Band gap and surface energy calculated for films with (11-20) faces

We calculated the band gap and surface energy of 8 films with (11-20) faces with PBEsol, using VASP, and collect the results in the table below.

```json
[
  {"crystal": "AlBN2(11-20)", "crystal structure": "P3m1", "film": "5.7 Å", "band gap (eV)": 2.3, "surface energy (J/m²)": 0.86},
  {"crystal": "In2AsP(11-20)", "crystal structure": "P3m1", "film": "8.4 Å", "band gap (eV)": 1.3, "surface energy (J/m²)": 0.52},
  {"crystal": "Al2GaN3(11-20)", "crystal structure": "P3m1", "film": "6.2 Å", "band gap (eV)": 2.2, "surface energy (J/m²)": 2.24},
  {"crystal": "NbMoB4(11-20)", "crystal structure": "P6/mmm", "film": "4.6 Å", "band gap (eV)": 0.0, "surface energy (J/m²)": 2.72},
  {"crystal": "PdPtTe2(11-20)", "crystal structure": "P-3m1", "film": "10.5 Å", "band gap (eV)": 0.0, "surface energy (J/m²)": 0.64},
  {"crystal": "PdTe2(11-20)", "crystal structure": "CdI2 type", "film": "10.1 Å", "band gap (eV)": 0.0, "surface energy (J/m²)": 0.74},
  {"crystal": "Ba2N(11-20)", "crystal structure": "R-3m", "film": "5.9 Å", "band gap (eV)": 0.0, "surface energy (J/m²)": 0.39},
  {"crystal": "Al3Ni(11-20)", "crystal structure": "R-3m", "film": "7.1 Å", "band gap (eV)": 0.0, "surface energy (J/m²)": 1.44}
]
```

We find no evident connection between the band gap and the surface energy for this set of crystals. Among the crystals considered, NbMoB4(11-20) has the highest surface energy (2.72 J/m²), whereas Ba2N(11-20) has the lowest surface energy (0.39 J/m²).